### Elastic constant C12 and elastic constant C13 across crystals of three elements

This entry collects elastic constant C12 and elastic constant C13 of 9 crystals of three elements. We calculated everything with SevenNet-0, using SevenNet 0.13.0. The column for mean atomic mass is just taken from the formula, no calculation involved.

| crystal | structure | C12 (GPa) | C13 (GPa) | mean atomic mass (u) |
|---|---|---|---|---|
| TiTl2F6 | P-3m1 | 26.8 | 16 | 63.40 |
| Mn3CdTe4 | P-3m1 | 26.8 | 25 | 98.45 |
| Hg6TeSe5 | P3m1 | 37.1 | 32 | 143.83 |
| Li2SnF6 | P-31m | 31.5 | 39 | 27.40 |
| AgHgO | P4/mmm | 60.2 | 53 | 108.15 |
| LiTaO3 | R3c | 53.4 | 75 | 47.18 |
| NbCo2Pt | P4/mmm | 217.2 | 142 | 101.46 |
| FeNiPt2 | P4/mmm | 167.0 | 152 | 126.17 |
| ZrMoN2 | P-6m2 | 278.8 | 170 | 53.80 |

There is a general tendency for a higher elastic constant C12 to come with a higher elastic constant C13. Compare Hg6TeSe5 with Li2SnF6: elastic constant C12 is 37.1 GPa and 31.5 GPa, elastic constant C13 is 32 GPa and 39 GPa. So Hg6TeSe5 has the higher elastic constant C12 but the lower elastic constant C13.